I run SCAN calculations in GPAW for 11 crystals with the cubic perovskite structure, and the table shows the resulting band gaps. I relaxed the crystal structures beforehand with PBEsol, a different method from the one behind these values. The mean atomic mass is not a calculated result. It follows from the formula alone.

\begin{tabular}{lrr}
\hline
crystal & mean atomic mass (u) & band gap (eV) \\
\hline
LaAlO3 & 43 & 4.03 \\
CsPbF3 & 79 & 3.00 \\
SrAuH3 & 58 & 0.00 \\
SrTiO3 & 37 & 2.34 \\
CsBiO3 & 78 & 0.00 \\
RbBiO3 & 68 & 0.00 \\
BaTiO3 & 47 & 2.20 \\
BaZrO3 & 55 & 3.74 \\
SrCuH3 & 31 & 0.00 \\
CsCdF3 & 60 & 3.97 \\
KBiO3 & 59 & 0.00 \\
\hline
\end{tabular}

I see no clear relation between the mean atomic mass and the band gap in this table. CsPbF3 and CsBiO3 have nearly the same mean atomic mass, 79 u and 78 u, but their band gap differs clearly: 3.00 eV against 0.00 eV.